### Results for crystals that contain calcium: density and volume per atom

Using PET-OMat-S+D3(BJ) in UPET, we computed the density and volume per atom of 15 crystals that contain calcium. The table summarizes these results. We list the mean atomic mass for reference. It derives from the formula, not from the calculations. These calculations do not show whether all of these crystals can be made. Some exist only on paper.

```
crystal               structure  mean atomic mass (u)  density (g/cm³)  volume per atom (Å³)
CaPb3I8                   P-3m1                139.74            5.627                 41.24
CsCaBr3        cubic perovskite                 82.54            3.725                 36.80
Ca2PI                      P3m1                 59.51            3.122                 31.66
Sr2CaGa3Ge3H3                R3                 53.78            4.919                 18.15
Ca6As2Br3Cl3               Pmmm                 52.60            3.141                 27.81
CaZn2SeS2                  P3m1                 52.32            3.651                 23.80
CaMg2As2                  P-3m1                 47.71            3.500                 22.63
Ca3AsCl3                  Pm-3m                 43.07            2.697                 26.52
CaSb2O6                   P-31m                 42.18            5.191                 13.49
CaS                    P6_3/mmc                 36.07            2.186                 27.40
Ca2TiGeN4                   I-4                 32.09            3.876                 13.74
CaClF                    P4/nmm                 31.51            3.078                 17.00
CaZnF4                 I4_1/amd                 30.24            4.130                 12.16
CaZrAl2O6                P4/mmm                 28.13            4.769                  9.79
CaMgF4                   Cmc2_1                 23.40            3.075                 12.63
```

At 41.24 Å³, CaPb3I8 shows the largest volume per atom of the set. CaZrAl2O6 shows the smallest, with 9.79 Å³. Crystals with a higher mean atomic mass tend to have a larger volume per atom. The trend is not strict. An exception appears for Sr2CaGa3Ge3H3 and CaS. Their mean atomic masses are 53.78 u and 36.07 u, so the mean atomic mass of Sr2CaGa3Ge3H3 is higher. Their volumes per atom are 18.15 Å³ and 27.40 Å³, so the volume per atom of Sr2CaGa3Ge3H3 is smaller. The trend likewise fails for CaSb2O6 and CaClF. With 42.18 u against 31.51 u, CaSb2O6 has the higher mean atomic mass. The volume per atom of CaSb2O6 (13.49 Å³) is still smaller than that of CaClF (17.00 Å³). The mean volume per atom is 13.93 Å³ over the 3 crystals that contain fluorine. It is 24.42 Å³ over the remaining crystals.